Crystals that contain yttrium: calculated band gaps

Listed below are 10 crystals that contain yttrium together with their band gaps, as calculated with LDA in VASP. The geometries used here come from an earlier relaxation with PBEsol. The mean atomic mass column needs no calculation, since it is fixed by the formula of each crystal.

| crystal | structure | mean atomic mass (u) | band gap (eV) |
|---|---|---|---|
| YCu2Ge2 | I4/mmm | 72 | 0.00 |
| YBi | rock salt | 149 | 0.00 |
| YInAg2H8 | I-4 | 36 | 0.00 |
| YHfFe4 | F-43m | 82 | 0.00 |
| Y2Sc4AlGaN8 | Cmmm | 35 | 0.32 |
| YSc2GaN4 | I4/mmm | 38 | 0.38 |
| YSc3In2N6 | C2/m | 45 | 0.60 |
| La2YCu3O6 | C2/m | 54 | 2.47 |
| YAlGa2O6 | Cm | 35 | 2.94 |
| Y2Si2O7 | C2/m | 31 | 4.71 |

There is a general tendency for the mean atomic mass to be lower where the band gap is larger. The tendency breaks down for La2YCu3O6 and YInAg2H8: La2YCu3O6 has the larger band gap of the two (2.47 eV against 0.00 eV), yet its mean atomic mass (54 u) is higher than that of YInAg2H8 (36 u). If we separate out the 3 crystals that contain oxygen, their mean band gap comes to 3.37 eV, while the rest average 0.19 eV.